Calculations with PBEsol in GPAW give the formation energy and band gap for the 8 crystals of space group Cmm2 that contain oxygen in the table below. Note the difference in origin: the mean atomic mass follows from the formula, while the other values were calculated.

```
crystal     formation energy (eV/atom)  mean atomic mass (u)  band gap (eV)
Ge2SnCO8                        -1.189                    34           0.80
VIr2RuO8                        -1.304                    55           0.00
TiSiSn2O8                       -2.274                    37           1.97
HfTi2MoO8                       -2.844                    42           0.00
HfTi2NbO8                       -3.067                    41           0.00
Hf2NbAlO8                       -3.150                    50           2.50
ZrHf2SiO8                       -3.203                    50           2.60
Ba2SrZr3O9                      -3.368                    52           3.17
```

Of the crystals in the table, 3 contain titanium. Their mean band gap is 0.66 eV, while that of the others is 1.81 eV. Crystals with a larger band gap mostly have a lower formation energy. One exception: Ge2SnCO8 has a larger band gap than HfTi2MoO8 (0.80 eV against 0.00 eV), while its formation energy is higher (-1.189 eV/atom against -2.844 eV/atom). These calculations say nothing about whether each crystal can be made. Several are known only on paper.